**Silver-doped crystals: substitution energy and change in volume per atom**

This table collects calculated substitution energy and change in volume per atom for 12 silver-doped crystals, obtained with MACE-MPA-0 as implemented in MACE.

| crystal | crystal structure | defect | substitution energy (eV) | change in volume (%) |
|---|---|---|---|---|
| AuPt3 | Cmmm | Ag-doped, cell of 32 atoms | -0.2 | -0.21 |
| PdSe2 | Pa-3 | Ag-doped, cell of 24 atoms | 0.6 | 1.95 |
| SrNi2Ge | P6_3/mmc | Ag-doped, cell of 32 atoms | 0.6 | 1.09 |
| Ba2LaTaCu2O8 | P4/mmm | Ag-doped, cell of 28 atoms | 1.1 | 2.21 |
| Pd2Si | antifluorite | Ag-doped, cell of 24 atoms | 1.6 | 1.13 |
| TiPtSi2 | Pm | Ag-doped, cell of 32 atoms | 1.7 | 0.43 |
| IrRu | R-3m | Ag-doped, cell of 32 atoms | 1.9 | 0.32 |
| Ni3Si | Cu3Au type | Ag-doped, cell of 32 atoms | 1.9 | 2.22 |
| Mg3ZnO4 | Pm-3m | Ag-doped, cell of 32 atoms | 3.0 | 1.91 |
| MgZn5O6 | Cm | Ag-doped, cell of 36 atoms | 3.1 | 1.59 |
| Mg2Zn3O5 | R3m | Ag-doped, cell of 30 atoms | 3.3 | 1.99 |
| SrCu2O2 | I4_1/amd | Ag-doped, cell of 30 atoms | 4.5 | -0.26 |

At 2.22 %, the change in volume per atom of Ag-doped Ni3Si is the largest in the table, while Ag-doped SrCu2O2 has the smallest, -0.26 %. No clear connection between substitution energy and change in volume per atom appears in these data. A mean change in volume per atom of 1.83 % holds for the 3 crystals that contain zinc, against 0.99 % for all others.